For 9 crystals that contain sulfur, minimum direct gaps were computed. The method was PBE+D3, and the program was VASP. The table shows the results. The crystal structures were relaxed beforehand with PBE, a different method. The mean atomic mass is not a calculated result. It follows from the formula.

| crystal | structure | minimum direct gap (eV) | mean atomic mass (u) |
|---|---|---|---|
| AlGaCu2S4 | I-4 | 1.12 | 44.00 |
| AgHgAsS3 | Cc | 1.26 | 79.93 |
| AlGaIn2S6 | Cm | 1.34 | 51.87 |
| Zn2CdS3 | I-4m2 | 1.53 | 56.56 |
| Ga2S3 | Cc | 1.59 | 47.13 |
| CdSbS2Cl | Pnma | 1.67 | 66.75 |
| InS | Pnnm | 1.71 | 73.44 |
| NaS2 | I-42d | 2.05 | 29.04 |
| CsLaS2 | R-3m | 2.68 | 83.98 |

Here the minimum direct gap says little about the mean atomic mass. No clear trend is seen. The mean minimum direct gap is 1.35 eV for the 3 crystals that contain gallium. It is 1.82 eV for the rest. The minimum direct gap is largest for CsLaS2 (2.68 eV) and smallest for AlGaCu2S4 (1.12 eV).